### Calculated maximum atomic spin moment and gap between filled and empty levels of point defects in crystals that contain aluminium

Calculations with r2SCAN+D3(BJ)-ATM in the unnamed plane-wave code gave the maximum atomic spin moment and gap between filled and empty levels shown here. The set covers 8 point defects in crystals that contain aluminium. Relaxation of the structures preceded these runs and used PBE.

```
crystal      crystal structure                                      defect  max. spin moment of an atom (μB)  gap between filled and empty levels (eV)
AlGaCu2O4                P-3m1                Ga vacancy, cell of 31 atoms                             0.231                                      0.00
Y2Al2GaInN6                 P1                                    16.7% Ti                             0.413                                      0.00
Be2Al3GaO8                  Pm                  Cd-doped, cell of 42 atoms                             0.567                                      0.25
Al2Ga3In3N8                 Cm  In vacancy (site 3 of 3), cell of 31 atoms                             0.613                                      0.46
Al2O3                     C2/m  Al vacancy (6-fold site), cell of 29 atoms                             0.523                                      0.05
TaNbAl2N4O2                 P1   N vacancy (site 4 of 4), cell of 29 atoms                             0.212                                      0.84
Al3GaO6                     Cm  Al vacancy (site 1 of 3), cell of 29 atoms                             0.592                                      0.19
Zn2Al3InO8                  Cm                  Cu-doped, cell of 28 atoms                             0.663                                      0.20
```

Among the 3 crystals that contain nitrogen, the mean gap between filled and empty levels is 0.43 eV. Among the others it is 0.14 eV. Sorting by maximum atomic spin moment does not sort the gap between filled and empty levels in any clear way.